### Table of volume per atom, elastic constant C11 and density for crystals of three elements

This section reports calculated values of the volume per atom, elastic constant C11 and density for 16 crystals of three elements. All calculations were carried out in UPET at the PET-MAD-S 1.6 level.

| crystal | structure | volume per atom (Å³) | C11 (GPa) | density (g/cm³) |
|---|---|---|---|---|
| Y4P2Se3 | P-43m | 32.0 | 78.1 | 3.772 |
| SrMgSe2 | R-3m | 25.3 | 91.3 | 4.424 |
| TiAl2Cu | P-6m2 | 14.7 | 142.8 | 4.665 |
| Mo3Si5C8 | P3m1 | 11.2 | 375.2 | 4.841 |
| Zn6AsP3 | R-3m | 18.5 | 134.9 | 5.038 |
| Ga5Sb3P2 | R3m | 25.3 | 105.8 | 5.084 |
| Ge4TeSe3 | R3m | 25.3 | 74.8 | 5.367 |
| ScGaAs2 | R-3m | 19.8 | 134.7 | 5.537 |
| Ge5SnN8 | I-4 | 11.9 | 262.3 | 5.931 |
| Cd4HgTe5 | P3m1 | 35.3 | 57.6 | 6.059 |
| KLaCd4 | F-43m | 26.6 | 70.5 | 6.541 |
| TiTaAl2 | P3m1 | 16.8 | 112.4 | 6.986 |
| ZnPbTe2 | R-3m | 28.8 | 67.0 | 7.615 |
| HgPb3S4 | R-3m | 25.3 | 35.0 | 7.802 |
| Ge2Pb9C | P3m1 | 34.4 | 44.8 | 8.142 |
| LaIr3Pb2 | P6/mmm | 21.1 | 222.0 | 14.817 |

The elastic constant C11 ranges from 35.0 GPa for HgPb3S4 to 375.2 GPa for Mo3Si5C8. The data suggest an inverse link between volume per atom and elastic constant C11, in the sense that a lower elastic constant C11 is mostly found together with a larger volume per atom. Against this tendency, Y4P2Se3 has a larger volume per atom than HgPb3S4 (32.0 Å³ and 25.3 Å³) but a higher elastic constant C11 (78.1 GPa and 35.0 GPa).